Computed surface energy and mean nearest-neighbour distance for films that contain silver

The table lists the surface energy and mean nearest-neighbour distance of 9 films that contain silver. All values were calculated with EAM in LAMMPS.

| crystal | crystal structure | film | surface energy (J/m²) | mean nearest-neighbour distance (Å) |
|---|---|---|---|---|
| Zr2Ag(001) | I4/mmm | 11.9 Å | 1.96 | 2.95 |
| Ti2Ag(001) | I4/mmm | 6.0 Å | 1.64 | 2.90 |
| TaCo2Ag(110) | Heusler | 4.3 Å | 1.42 | 2.56 |
| Ag2Pd(100) | C2/m | 12.7 Å | 1.39 | 2.76 |
| AgAu6(001) | C2/m | 12.7 Å | 1.28 | 2.78 |
| Ag3Au(001) | Pmmn | 10.0 Å | 1.02 | 2.81 |
| AgAu5(100) | C2/m | 21.5 Å | 1.00 | 2.83 |
| MgAg2(110) | C2/m | 11.9 Å | 0.80 | 2.85 |
| AgPb(110) | CsCl type | 7.8 Å | 0.57 | 3.05 |

The highest surface energy in the table is that of Zr2Ag(001), 1.96 J/m². The lowest is that of AgPb(110), 0.57 J/m². The mean nearest-neighbour distance shows no clear trend with the surface energy.